This table contains 7 crystals that contain sulfur with their band gap, elastic constant C44 and elastic constant C12, calculated with PBE in VASP 6.6.1.

<table>
<tr><th>crystal</th><th>band gap (eV)</th><th>C44 (GPa)</th><th>C12 (GPa)</th></tr>
<tr><td>AlInCu2S4 (P-3m1)</td><td>1.194</td><td>5.48</td><td>34.3</td></tr>
<tr><td>Sr2PtSO6 (I4/m)</td><td>1.371</td><td>14.40</td><td>87.5</td></tr>
<tr><td>La4Se3S (Pm-3m)</td><td>0.000</td><td>18.41</td><td>18.7</td></tr>
<tr><td>ZnPbS2 (R-3m)</td><td>0.206</td><td>23.92</td><td>61.1</td></tr>
<tr><td>CeS (rock salt)</td><td>0.000</td><td>30.02</td><td>14.1</td></tr>
<tr><td>BaSrSO (R3m)</td><td>2.223</td><td>32.47</td><td>49.0</td></tr>
<tr><td>Ca4Al6SO12 (I-43m)</td><td>3.727</td><td>37.78</td><td>73.8</td></tr>
</table>

The highest elastic constant C12 in the table is that of Sr2PtSO6 (87.5 GPa), the lowest that of CeS (14.1 GPa). The data show a general tendency for band gap to increase as elastic constant C12 increases. One exception: elastic constant C12 is 87.5 GPa for Sr2PtSO6 and 49.0 GPa for BaSrSO, while band gap is 1.371 eV for Sr2PtSO6 and 2.223 eV for BaSrSO, so the band gap of Sr2PtSO6 is smaller despite its higher elastic constant C12. For the 3 entries that contain oxygen, the mean elastic constant C12 is 70.1 GPa. It is 32.0 GPa for all other entries.